**Table of band gaps for crystals of space group I-4**

Calculations with PBEsol in CP2K 2026.2 gave the band gaps of the 11 crystals of space group I-4 listed here. The geometries used here came from an earlier relaxation with PBE. Unlike the other columns, the mean atomic mass was derived from the formula rather than calculated.

| crystal | mean atomic mass (u) | band gap (eV) |
|---|---|---|
| SiC5N8 | 14.30 | 0.83 |
| ZrTiSi2O8 | 26.94 | 2.40 |
| SiGe5N8 | 35.95 | 1.94 |
| ScTi2TaO8 | 37.47 | 2.79 |
| ZrHfSi2O8 | 37.82 | 4.25 |
| Al2CdS4 | 42.09 | 2.54 |
| Zr5SiN8 | 42.59 | 1.46 |
| ZrHfGe2O8 | 45.25 | 3.81 |
| SrZrTiPbO6 | 52.99 | 2.37 |
| Ga2CdS4 | 54.30 | 1.94 |
| AlGa4As5 | 68.05 | 0.33 |

In these data, the band gap did not follow the mean atomic mass in any recognisable way. The 5 crystals that contain oxygen had a mean band gap of 3.12 eV, the others a mean of 1.51 eV. Of the crystals listed, ZrHfSi2O8 had the largest band gap, 4.25 eV, and AlGa4As5 had the smallest band gap, 0.33 eV.